### Computed volume per atom and density for crystals of space group C2/m

For 10 crystals of space group C2/m, the table gives the volume per atom and density as obtained from PBE calculations carried out with VASP. The column with the mean atomic mass is taken from the formula of each crystal rather than computed.

```
crystal,mean atomic mass (u),volume per atom (Å³),density (g/cm³)
BeTeS4,44,20.1,3.640
Cd3O4,57,14.5,6.560
ZrO2,41,15.1,4.514
Na,23,37.1,1.028
Al4B3Sb,33,13.7,3.960
SnAs2H4N2,33,13.3,4.173
Fe3CoGe4,65,13.9,7.719
LiSi2,21,18.6,1.881
La2O3,65,17.0,6.379
MoS2,53,19.5,4.546
```

- The density ranges from 1.028 g/cm³ for Na to 7.719 g/cm³ for Fe3CoGe4.
- As a rule, though not always, a crystal with a higher mean atomic mass also has a higher density.
- BeTeS4 and SnAs2H4N2 show that the rule can fail. The mean atomic mass is higher for BeTeS4 (44 u) than for SnAs2H4N2 (33 u), whereas the density is lower for BeTeS4 (3.640 g/cm³) than for SnAs2H4N2 (4.173 g/cm³).
- For BeTeS4 the mean atomic mass is the larger, yet its density is the lower. This follows from the room its atoms occupy, with a volume per atom of 20.1 Å³ compared with 13.3 Å³ for SnAs2H4N2. Dividing mass by volume, the larger volume outweighs the larger mass.
- The 3 crystals that contain oxygen have a mean density of 5.818 g/cm³, compared with 3.850 g/cm³ for the rest.